Calculated density, formation energy and volume per atom of crystals of three elements

The table lists the density, formation energy and volume per atom of 7 crystals of three elements, calculated with rev-vdW-DF2 in VASP.

| crystal | structure | density (g/cm³) | formation energy (eV/atom) | volume per atom (Å³) |
|---|---|---|---|---|
| NbSiC2 | P3m1 | 4.85 | 0.0589 | 12.406 |
| CrCu2Se4 | P-42m | 5.25 | −0.2453 | 22.355 |
| CoIBr | R3m | 5.75 | −0.3675 | 25.567 |
| Ge3SnTe4 | Pm | 6.05 | −0.1077 | 29.045 |
| Ge2Bi2Te5 | R3m | 6.96 | −0.1456 | 31.837 |
| SnPb3O4 | Imma | 8.37 | −1.3008 | 19.935 |
| Ta2Al3Ni | P6_3/mmc | 9.47 | −0.4654 | 14.659 |

Of all entries, Ta2Al3Ni has the highest density, at 9.47 g/cm³. NbSiC2 has the lowest, at 4.85 g/cm³. The formation energy and the density broadly move in opposite directions across the table. An exception is Ge3SnTe4. With a higher formation energy than CrCu2Se4 (−0.1077 eV/atom and −0.2453 eV/atom), it has the higher density (6.05 g/cm³ and 5.25 g/cm³). The same holds for Ge2Bi2Te5 relative to CoIBr. At −0.1456 eV/atom, its formation energy is higher than the −0.3675 eV/atom of CoIBr, yet its density, 6.96 g/cm³, is higher than the 5.75 g/cm³ of CoIBr.